For 12 point defects in crystals that contain silicon, the distance to the site's neighbours, maximum atomic spin moment and substitution energy were calculated with PBEsol, using the unnamed code. The results are given in the table below.

```
crystal,crystal structure,defect,mean distance to neighbours (Å),max. spin moment of an atom (μB),substitution energy (eV)
Mg2SiO4,spinel,"Sb-doped, cell of 56 atoms",2.31,0.181,7.42
YScSi2O7,C2,"Sb-doped, cell of 33 atoms",1.96,0.213,6.53
TiSi2O6,C2,"Ga-doped, cell of 36 atoms",1.82,0.114,6.18
YScSiO5,C2,"Cl-doped, cell of 32 atoms",2.14,0.223,5.61
SiO2,C222_1,"B-doped, cell of 36 atoms",1.45,0.166,4.11
In2Si2O7,C2/m,"B-doped, cell of 44 atoms",1.48,0.403,3.99
SiC,R3m,"V-doped, cell of 70 atoms",1.95,0.741,2.50
Si2Ge3Sn,P3m1,"Fe-doped, cell of 24 atoms",2.30,1.814,1.18
NiRuSi,Pm,"Mn-doped, cell of 24 atoms",2.61,2.582,0.50
CuRh2Si,Heusler,"Ni-doped, cell of 32 atoms",2.50,0.365,0.31
FeCo2Si,Heusler,"Ru-doped, cell of 32 atoms",2.46,2.753,0.23
Fe11Si5,Pm-3m,"Co-doped, cell of 32 atoms",2.39,2.597,-0.14
```

The substitution energy is highest for Sb-doped Mg2SiO4, at 7.42 eV, and lowest for Co-doped Fe11Si5, at -0.14 eV. The table shows a tendency for the substitution energy to be lower in crystals whose maximum atomic spin moment is larger.

One exception concerns Sb-doped Mg2SiO4 and Ga-doped TiSi2O6. The maximum atomic spin moment is larger for Sb-doped Mg2SiO4 (0.181 μB) than for Ga-doped TiSi2O6 (0.114 μB), while the substitution energy of Sb-doped Mg2SiO4, at 7.42 eV, is higher than that of Ga-doped TiSi2O6, at 6.18 eV. Separating the 6 crystals that contain oxygen from the rest gives a mean substitution energy of 5.64 eV for the former and 0.76 eV for the latter. All defects considered are neutral. Their energies are given for atoms exchanged with the pure elements.